## Films with (110) faces and their band gap and ionisation energy

The table below lists the band gap and ionisation energy of 6 films with (110) faces, calculated with PBE+D3(BJ) in VASP.

| crystal | crystal structure | film | band gap (eV) | ionisation energy (eV) |
|---|---|---|---|---|
| AlSb(110) | zinc blende | 19.5 Å | 0.61 | 4.79 |
| AlN(110) | rock salt | 7.2 Å | 0.74 | 4.43 |
| GaAs(110) | zinc blende | 6.0 Å | 0.24 | 4.93 |
| ZnS(110) | zinc blende | 9.5 Å | 2.42 | 6.02 |
| LiCl(110) | rock salt | 10.7 Å | 5.15 | 6.71 |
| ZnTe(110) | zinc blende | 10.9 Å | 1.71 | 5.12 |

Among these crystals, AlN(110) has the lowest ionisation energy (4.43 eV) and LiCl(110) the highest (6.71 eV). Where the ionisation energy is higher, the band gap is usually larger too. One pair that goes against it is GaAs(110) (ionisation energy 4.93 eV, band gap 0.24 eV) and AlN(110) (ionisation energy 4.43 eV, band gap 0.74 eV). GaAs(110) has the higher ionisation energy, yet its band gap is smaller.